## Table of transverse speed of sound, volume per atom and minimum direct gap for crystals of space group I-4m2 that contain phosphorus

The following table gives calculated values of transverse speed of sound, volume per atom and minimum direct gap for 10 crystals of space group I-4m2 that contain phosphorus. All calculations used LDA and were run in CP2K.

| crystal | transverse speed of sound (km/s) | volume per atom (Å³) | minimum direct gap (eV) |
|---|---|---|---|
| Al3AsP2 | 4.025 | 20.75 | 1.793 |
| Al2BAs2P | 3.968 | 18.38 | 1.007 |
| Al5As2P3 | 3.943 | 20.90 | 1.540 |
| AlGa2P3 | 3.850 | 19.82 | 1.644 |
| Al2GaAs2P | 3.423 | 21.48 | 1.365 |
| Al2InSbP2 | 3.059 | 24.18 | 0.924 |
| Al2InAs2P | 3.028 | 23.10 | 1.204 |
| Al2TlP3 | 3.018 | 21.94 | 1.122 |
| AlIn2AsP2 | 2.789 | 23.94 | 0.841 |
| AlIn2Sb2P | 2.381 | 28.81 | 0.250 |

The transverse speed of sound ranges from 2.381 km/s for AlIn2Sb2P to 4.025 km/s for Al3AsP2. Crystals with a higher transverse speed of sound tend to have a smaller volume per atom.

An exception: Al2InSbP2 has a higher transverse speed of sound than Al2TlP3 (3.059 km/s and 3.018 km/s), but the volume per atom of Al2InSbP2, 24.18 Å³, is larger than that of Al2TlP3, 21.94 Å³. Averaged over the 4 crystals that contain indium, the transverse speed of sound is 2.814 km/s, compared with 3.704 km/s for the remaining crystals.